# Mean nearest-neighbour distance and minimum direct gap calculated for crystals that contain sulfur

Calculations with PBEsol+D3(BJ), run in SIESTA, gave the mean nearest-neighbour distance and minimum direct gap of 11 crystals that contain sulfur, which are listed in the table. These calculations did not show whether all of these crystals can be made, and some of them exist only on paper.

```
crystal       structure  mean nearest-neighbour distance (Å)  minimum direct gap (eV)
Cd2SeS            P-6m2                                 2.73                    0.292
In2SeS               Cm                                 2.56                    0.522
CaBiS2F          P4/nmm                                 2.50                    0.779
Cd8SeS7            P3m1                                 2.52                    0.884
Cs4SeS4           P-43m                                 2.88                    1.549
Na2S             rutile                                 2.64                    1.990
Mg6Cd2SeS7           Cm                                 2.46                    2.436
Mg5SeS4           I-4m2                                 2.46                    3.102
MgS         zinc blende                                 2.44                    3.540
ZnH2SO5             P-1                                 1.40                    4.664
CaSO4             F-43m                                 1.61                    5.494
```

The mean nearest-neighbour distance and the minimum direct gap mostly ran in opposite directions: crystals with a larger mean nearest-neighbour distance generally showed a smaller minimum direct gap. Against this tendency, Cs4SeS4 had a larger mean nearest-neighbour distance than In2SeS (2.88 Å against 2.56 Å) but a minimum direct gap that was larger (1.549 eV against 0.522 eV).